# Table of density and mean nearest-neighbour distance: crystals of space group Imm2 that contain arsenic

I ran PET-OMat-S calculations in UPET 0.3.1 for 11 crystals of space group Imm2 that contain arsenic and collected their density and mean nearest-neighbour distance in the table below.

```
crystal      density (g/cm³)  mean nearest-neighbour distance (Å)
Al3As2P                3.205                                 2.42
Al2Ga3As3P2            4.059                                 2.42
CaZrSi2As2             4.468                                 2.62
AlGa4As4P              4.568                                 2.45
Ga3As2P                4.737                                 2.42
RbLaAs                 4.838                                 3.14
Ga2InAs2P              4.894                                 2.45
In3As2P                5.093                                 2.62
Ga5Sb3As2              5.232                                 2.57
In3Sb2As               5.383                                 2.75
Eu2MnCrAs4             7.149                                 2.70
```

Eu2MnCrAs4 has the highest density in the table, 7.149 g/cm³, and Al3As2P has the lowest density, 3.205 g/cm³. On the whole, the mean nearest-neighbour distance is larger where the density is higher. One pair that does not fit is Ga2InAs2P (density 4.894 g/cm³, mean nearest-neighbour distance 2.45 Å) and CaZrSi2As2 (density 4.468 g/cm³, mean nearest-neighbour distance 2.62 Å). The density of Ga2InAs2P is higher, and still its mean nearest-neighbour distance is smaller. The 3 crystals that contain aluminium have a mean density of 3.944 g/cm³, the others one of 5.224 g/cm³. Similar density does not mean similar mean nearest-neighbour distance here: RbLaAs (4.838 g/cm³, 3.14 Å) and Ga2InAs2P (4.894 g/cm³, 2.45 Å).